We calculated the band gap and net spin moment per atom of 8 crystals that contain sodium. The method was LDA, and the program was GPAW 26.7.0. Before these calculations, all structures had been relaxed with r2SCAN.

| crystal | structure | band gap (eV) | net moment per atom (μB) |
|---|---|---|---|
| K3NaCuCl6 | R-3m | 0.00 | 0.071 |
| NaSc2FeO6 | R-3 | 0.77 | 0.300 |
| Na3CrI6 | P-31c | 1.23 | 0.300 |
| NaY2FeO6 | R-3 | 0.66 | 0.300 |
| Na3CrCl6 | P-31c | 1.61 | 0.300 |
| KNaMnCl6 | P312 | 1.53 | 0.333 |
| K3NaCrCl6 | R-3m | 0.00 | 0.364 |
| NaCrS2 | R-3m | 0.77 | 0.750 |

No clear trend links the band gap to the net spin moment per atom here. Some of these crystals exist only on paper. Calculations of this kind do not show whether all of them can be made.